**Films that contain antimony: mean nearest-neighbour distance and work function**

Listed here are 7 films that contain antimony together with their mean nearest-neighbour distance and work function. The values were computed with PBE in VASP.

```
crystal	crystal structure	film	mean nearest-neighbour distance (Å)	work function (eV)
LaPd2Sb2(100)	P4/nmm	9.4 Å	2.75	4.13
InSb(010)	Pmmn	12.0 Å	3.08	4.41
NiPdBiSb(11-20)	P3m1	8.3 Å	2.60	4.47
FeRh2Sb(100)	I4/mmm	4.0 Å	2.60	4.51
MnSb(10-10)	NiAs type	14.2 Å	2.72	4.57
GeSb2Te4(10-11)	R-3m	11.2 Å	2.88	4.79
TaNbSb2(010)	Imm2	3.7 Å	2.75	4.81
```

The mean nearest-neighbour distance does not follow the work function in any evident way here. The work function ranges from 4.13 eV for LaPd2Sb2(100) to 4.81 eV for TaNbSb2(010).